The table lists the elastic constant C13 and shear modulus of 9 crystals of space group R3, all calculated with PET-OMAD-S in UPET.

```
crystal     C13 (GPa)  shear modulus (GPa)
Al6SbAs4P        33.0                 34.9
Li7SbO6          56.6                 60.3
Ge3Sn3N8         77.6                 51.9
Na2HfMoO6        78.7                 62.3
MgCdGe2O6        85.1                 73.0
Ti3V3GaGe       110.0                 49.7
Sc3Al2GaN6      120.9                 64.0
Ru4Si3Sn        123.8                 86.5
Co4Si3Ge        141.6                108.7
```

Where the shear modulus was higher, the elastic constant C13 was usually higher too. One counterexample was Li7SbO6, whose shear modulus of 60.3 GPa was higher than that of Ti3V3GaGe, at 49.7 GPa. Its elastic constant C13, 56.6 GPa, was nevertheless lower than the 110.0 GPa found for Ti3V3GaGe. No crystal in the table had an elastic constant C13 above that of Co4Si3Ge, which was 141.6 GPa, or below that of Al6SbAs4P, which was 33.0 GPa. Not all of the crystals here are known to be makeable. Calculations of this kind did not decide this, and some exist only on paper.